# Table: densities of states near the Fermi level of crystals of space group P-6m2

For 7 crystals of space group P-6m2, we calculated the densities of states near the Fermi level with PBEsol, using ABINIT. The results are collected in the following table. The crystal structures had been relaxed with rev-vdW-DF2 before these calculations. No calculation is involved in the mean atomic mass. It is fixed by the formula. Not all of these crystals may be possible to make, and calculations of this kind can't tell us which. Some exist only on paper.

```
crystal    DOS within 0.2 eV of the Fermi level (states/eV per atom)  mean atomic mass (u)
WMoP2I2                                                        0.615                    99
ZrReTe2S2                                                      0.962                    99
NbReTe2S2                                                      1.022                   100
TiMoTe4                                                        0.341                   109
TaWSe4                                                         0.428                   113
TaWTe4                                                         0.524                   146
WMoBi2I2                                                       1.013                   159
```

Of all crystals here, TiMoTe4 comes out with the lowest density of states near the Fermi level, 0.341 states/eV per atom. At the other end is NbReTe2S2, with 1.022 states/eV per atom. In this table, the mean atomic mass and the density of states near the Fermi level show no clear relation. The mean atomic mass is almost equal for WMoP2I2 (99 u) and NbReTe2S2 (100 u). Their density of states near the Fermi level differs clearly, with 0.615 states/eV per atom against 1.022 states/eV per atom.